# Density and volume per atom of crystals that contain nickel

The values in the table were obtained from SevenNet-l3i5 calculations in SevenNet and cover the density and volume per atom of 10 crystals that contain nickel. The column for mean atomic mass was filled in from the formulas, not from the calculations.

| crystal | structure | density (g/cm³) | volume per atom (Å³) | mean atomic mass (u) |
|---|---|---|---|---|
| FeNi3B3 | Cc | 7.284 | 8.610 | 37.76 |
| MnCoNi2 | F-43m | 8.723 | 11.005 | 57.81 |
| CdNi3N | Pm-3m | 8.792 | 11.426 | 60.50 |
| HfNiSi2 | Pmn2_1 | 8.461 | 14.393 | 73.34 |
| Fe3Ni2Pt | Cmmm | 10.868 | 12.223 | 80.00 |
| Fe2NiIr | P4/mmm | 12.020 | 12.523 | 90.65 |
| NiCu2Bi | Heusler | 10.624 | 15.425 | 98.69 |
| NiAg4PdSn2 | Pm | 9.798 | 17.667 | 104.25 |
| Ni6Bi5Sb | R32 | 10.850 | 19.370 | 126.57 |
| Ta2Ni | I4/mcm | 14.787 | 15.744 | 140.20 |

Across the table, the volume per atom was generally larger for crystals whose mean atomic mass was higher. Comparing Fe3Ni2Pt with HfNiSi2 went against the tendency: the mean atomic mass of Fe3Ni2Pt was higher (80.00 u against 73.34 u), yet its volume per atom was smaller (12.223 Å³ against 14.393 Å³).

Splitting the table gave a mean volume per atom of 11.119 Å³ for the 3 crystals that contain iron and of 15.004 Å³ for the rest. The volume per atom ranged from 8.610 Å³ for FeNi3B3 to 19.370 Å³ for Ni6Bi5Sb, so these two crystals had the smallest and the largest volume per atom in the set.